# Maximum gap near the Fermi level and maximum atomic spin moment for a set of point defects in crystals that contain oxygen

The table lists the maximum gap near the Fermi level and maximum atomic spin moment of 9 point defects in crystals that contain oxygen, calculated with r2SCAN in the unnamed code. The crystal structures had been relaxed beforehand with a different method, LDA.

| crystal | crystal structure | defect | max. gap near the Fermi level (eV) | max. spin moment of an atom (μB) |
|---|---|---|---|---|
| La3LuO6 | Cm | La vacancy (site 3 of 3), cell of 29 atoms | 4.0 | 0.41 |
| SiO2 | P3_121 | H interstitial, cell of 28 atoms | 3.7 | 0.08 |
| BaSrTiSnO6 | Pmm2 | H interstitial, cell of 31 atoms | 3.2 | 0.34 |
| ZrTiO4 | I-4m2 | Sc-doped, −1% biaxial strain in the (001) plane, cell of 30 atoms | 3.0 | 0.21 |
| YScAl2O6 | R3 | Ge-doped, cell of 40 atoms | 2.8 | 0.15 |
| ZrO2 | P4_2/nmc | N-doped, cell of 24 atoms | 2.7 | 0.56 |
| BaTiO3 | Amm2 | Ti vacancy, +2.4% biaxial strain in the (001) plane, cell of 29 atoms | 2.7 | 0.40 |
| La2O3 | C2/m | N-doped, −2.4% biaxial strain in the (10-10) plane, cell of 40 atoms | 2.6 | 0.66 |
| HfMnO3 | R3c | O vacancy, cell of 39 atoms | 1.3 | 3.99 |

The largest maximum atomic spin moment in the table belongs to the O vacancy in HfMnO3, at 3.99 μB, and the smallest maximum atomic spin moment to the H interstitial in SiO2, at 0.08 μB. A larger maximum gap near the Fermi level generally goes with a smaller maximum atomic spin moment, although not in every case. The La vacancy in La3LuO6 and Ge-doped YScAl2O6 run against this tendency. The La vacancy in La3LuO6 has the larger maximum gap near the Fermi level of the two (4.0 eV against 2.8 eV), yet its maximum atomic spin moment is larger (0.41 μB against 0.15 μB).